Crystals of four elements: calculated minimum direct gap and effective hole mass

For 15 crystals of four elements, we calculated the minimum direct gap and effective hole mass with LDA, using VASP 6.6.1, and the results are collected in the table below. Before these calculations, the structures had been relaxed with PBEsol. The column for mean atomic mass is derived from each formula and does not depend on the calculations.

```
crystal     structure  mean atomic mass (u)  minimum direct gap (eV)  hole mass (mₑ)
LaAl2BiO6         R32                  49.8                     2.74             1.6
Ba3Sc2O5F2     I4/mmm                  51.7                     4.08             1.9
Li2CdSnS4      Pmn2_1                  46.7                     1.84             0.7
ZnSiCS            R3m                  34.4                     1.96             0.5
Sc2Al3InN6       P31m                  30.8                     3.00             3.5
CaZrAl2O6         R32                  28.1                     3.72             1.0
RbK2BiCl6       Fm-3m                  58.5                     3.76             1.0
AlGa3In2N6       P31m                  45.8                     1.28             0.4
SrCaTi2O6        P4mm                  31.9                     2.33             1.4
AlGaCdTe4         I-4                 102.8                     1.38             0.2
AlIn2B3N6        P31m                  31.1                     2.02             0.7
AlGa2In2P5       Imm2                  55.1                     1.14             0.2
Sr2HfSnO6        P4/m                  56.8                     4.00             1.1
Ge2SnTe2Se       P3m1                  99.7                     0.34             0.1
ZnSi2SnO7          C2                  32.0                     3.22             1.9
```

As a rule, though not without exceptions, a larger effective hole mass goes along with a larger minimum direct gap in this set. The trend does not hold for Sc2Al3InN6 and Sr2HfSnO6. Although the effective hole mass of Sc2Al3InN6, 3.5 mₑ, is larger than that of Sr2HfSnO6, 1.1 mₑ, its minimum direct gap is smaller, at 3.00 eV against 4.00 eV. Among these crystals, Ba3Sc2O5F2 has the largest minimum direct gap at 4.08 eV, while Ge2SnTe2Se has the smallest at 0.34 eV.

Whether all of these crystals can be made is not something these calculations reveal, and some of them have so far existed only on paper.